## Computed volume per atom and density, crystals of two elements

For 16 crystals of two elements, the volume per atom and density below were calculated with revPBE+D3(BJ) in VASP 6.6.1. The mean atomic mass needs no calculation of the crystal. The formula gives it.

| crystal | mean atomic mass (u) | volume per atom (Å³) | density (g/cm³) |
|---|---|---|---|
| RbCl (rock salt) | 60 | 37.1 | 2.71 |
| BiTe (R-3m) | 168 | 31.1 | 8.98 |
| SnSe (Pnma) | 99 | 25.6 | 6.40 |
| CaNi2 (cubic Laves) | 52 | 14.6 | 5.96 |
| MnPt (P4/mmm) | 125 | 14.5 | 14.28 |
| ScRu3 (Cu3Au type) | 87 | 14.5 | 9.97 |
| TaSi2 (P6_422) | 79 | 13.9 | 9.44 |
| FePt (P4/mmm) | 125 | 13.4 | 15.51 |
| CdO (rock salt) | 64 | 13.3 | 8.00 |
| SiO2 (P4_12_12) | 20 | 13.1 | 2.53 |
| NiSi2 (fluorite) | 38 | 12.7 | 5.01 |
| BP (wurtzite) | 21 | 11.2 | 3.08 |
| FeNi3 (Cu3Au type) | 58 | 10.7 | 9.02 |
| Ni2Si (Pnma) | 48 | 10.4 | 7.74 |
| VO2 (rutile) | 28 | 9.8 | 4.69 |
| YbH3 (Fm-3m) | 44 | 7.7 | 9.46 |

At 37.1 Å³, the volume per atom of RbCl is the largest. At 7.7 Å³, that of YbH3 is the smallest. Crystals with a larger volume per atom mostly have a higher mean atomic mass. The tendency does not hold for RbCl against FePt. With a volume per atom of 37.1 Å³ against 13.4 Å³, RbCl still has a mean atomic mass of 60 u, which is lower than the 125 u of FePt. With almost equal volume per atom, 14.6 Å³ for CaNi2 and 14.5 Å³ for MnPt, the two still differ clearly in mean atomic mass, 52 u against 125 u.